**Calculated values: ionisation energy, mean nearest-neighbour distance and minimum direct gap of films that contain phosphorus**

For 16 films that contain phosphorus, the ionisation energy, mean nearest-neighbour distance and minimum direct gap were computed with PBE using VASP, and the results are given in the table.

<table>
<tr><th>crystal</th><th>crystal structure</th><th>film</th><th>ionisation energy (eV)</th><th>mean nearest-neighbour distance (Å)</th><th>minimum direct gap (eV)</th></tr>
<tr><td>GaCuPCl(11-20)</td><td>R3m</td><td>3.9 Å</td><td>5.65</td><td>2.2133</td><td>2.23</td></tr>
<tr><td>Al5As2P3(100)</td><td>Imm2</td><td>4.0 Å</td><td>5.87</td><td>2.3312</td><td>2.20</td></tr>
<tr><td>Al4As3P(010)</td><td>Cm</td><td>4.0 Å</td><td>5.72</td><td>2.3687</td><td>2.16</td></tr>
<tr><td>Al2SbP(11-20)</td><td>R3m</td><td>4.1 Å</td><td>5.53</td><td>2.3981</td><td>1.93</td></tr>
<tr><td>AlIn4As3P2(11-20)</td><td>R3m</td><td>4.2 Å</td><td>5.34</td><td>2.5060</td><td>1.82</td></tr>
<tr><td>In3As2P(11-20)</td><td>P3m1</td><td>4.3 Å</td><td>5.20</td><td>2.5741</td><td>1.63</td></tr>
<tr><td>GaPSe4(100)</td><td>I-4</td><td>6.0 Å</td><td>5.78</td><td>2.2439</td><td>1.62</td></tr>
<tr><td>Ga2SbP(11-20)</td><td>R3m</td><td>4.1 Å</td><td>5.19</td><td>2.4055</td><td>1.61</td></tr>
<tr><td>Ga3AsP2(110)</td><td>–</td><td>12 Å, As at the surface</td><td>5.04</td><td>2.3754</td><td>1.56</td></tr>
<tr><td>Na3PSe4(001)</td><td>P-42_1c</td><td>11.2 Å</td><td>5.46</td><td>2.5203</td><td>1.53</td></tr>
<tr><td>Al2AsP(11-20)</td><td>R3m</td><td>17.9 Å</td><td>5.44</td><td>2.3937</td><td>1.47</td></tr>
<tr><td>AlGa2As2P(010)</td><td>Imm2</td><td>12.0 Å</td><td>5.13</td><td>2.4120</td><td>1.46</td></tr>
<tr><td>Ga2PN(11-20)</td><td>P3m1</td><td>7.1 Å</td><td>5.35</td><td>2.0189</td><td>1.04</td></tr>
<tr><td>Ga2BiP(11-20)</td><td>R3m</td><td>8.4 Å</td><td>4.47</td><td>2.4825</td><td>0.71</td></tr>
<tr><td>AlGa2SbP2(010)</td><td>–</td><td>12 Å, Sb at the surface</td><td>4.26</td><td>2.3965</td><td>0.59</td></tr>
<tr><td>Na3P(0001)</td><td>P6_3/mmc</td><td>8.8 Å</td><td>2.66</td><td>2.9075</td><td>0.48</td></tr>
</table>

Values of the ionisation energy extend from 5.87 eV in the case of Al5As2P3(100) to 2.66 eV in the case of Na3P(0001). Crystals with a higher ionisation energy generally have a larger minimum direct gap as well. The tendency does not hold for Na3PSe4(001) and In3As2P(11-20): Na3PSe4(001) has the higher ionisation energy of the two, 5.46 eV against 5.20 eV, but its minimum direct gap, 1.53 eV, is smaller than that of In3As2P(11-20), 1.63 eV. The minimum direct gap of AlIn4As3P2(11-20) is 1.82 eV, that of Ga2PN(11-20) is 1.04 eV, even though their ionisation energy is nearly identical (5.34 eV and 5.35 eV).